# Calculated band gaps for crystals that contain tin

We calculate the band gaps of 10 crystals that contain tin with HSE06 in VASP and collect the values in the table below. The structures come from a prior relaxation with r2SCAN+rVV10. The mean atomic mass is not a result of the calculations but follows from the formula.

| crystal | band gap (eV) | mean atomic mass (u) |
|---|---|---|
| Sn8Te5S3 (Cm) | 0.8 | 105.24 |
| Sn5PbO8 (P-1) | 2.0 | 66.34 |
| Sn3O4 (P2_1/c) | 2.5 | 60.02 |
| CdSnSe2 (P-6m2) | 0.0 | 97.27 |
| HfSn2Se3S3 (Cm) | 1.1 | 83.22 |
| GeSnSe2 (Pmc2_1) | 1.1 | 87.32 |
| ZrSn2Se3S3 (Cm) | 1.1 | 73.53 |
| SnO (Pbcm) | 2.3 | 67.35 |
| GeSnSe2 (P2_1/c) | 1.2 | 87.32 |
| TiSn2Se3S3 (Cm) | 0.7 | 68.71 |

The band gap ranges from 0.0 eV for CdSnSe2 to 2.5 eV for Sn3O4. A larger band gap tends to go with a lower mean atomic mass.

GeSnSe2 (P2_1/c) and TiSn2Se3S3 go against this tendency: GeSnSe2 (P2_1/c) has the larger band gap (1.2 eV against 0.7 eV), yet its mean atomic mass is higher (87.32 u against 68.71 u). The mean band gap is 2.3 eV for the 3 crystals that contain oxygen and 0.9 eV for all others.